A table of density of states near the Fermi level and work function for films with (001) faces

In this example, GPAW and PW91 were used to calculate the density of states near the Fermi level and work function for 7 films with (001) faces, and the results are collected in the table below. The structures used here were relaxed beforehand with a different method, LDA.

| crystal | crystal structure | film | DOS within 0.2 eV of the Fermi level (states/eV per atom) | work function (eV) |
|---|---|---|---|---|
| MgCuO2(001) | I4_1/amd | 4.5 Å | 0.32 | 4.7 |
| TiAl2(001) | – | 12 Å, Al at the surface | 0.46 | 4.3 |
| Ti2Al3Ga(001) | – | 12 Å, Ga at the surface | 0.47 | 4.2 |
| Ti2Al3Ge(001) | – | 12 Å, Ge at the surface | 0.52 | 3.9 |
| Ti2Al3Si(001) | – | 12 Å, Si at the surface | 0.52 | 3.9 |
| SeS(001) | P4/mmm | 8.2 Å | 0.55 | 5.2 |
| MnSi(001) | P2_13 | 4.4 Å | 0.62 | 4.4 |

Comparing work function and density of states near the Fermi level in this table, no clear relation between the two appears. Among these crystals, MnSi(001) has the highest density of states near the Fermi level (0.62 states/eV per atom). The lowest value, 0.32 states/eV per atom, is found for MgCuO2(001).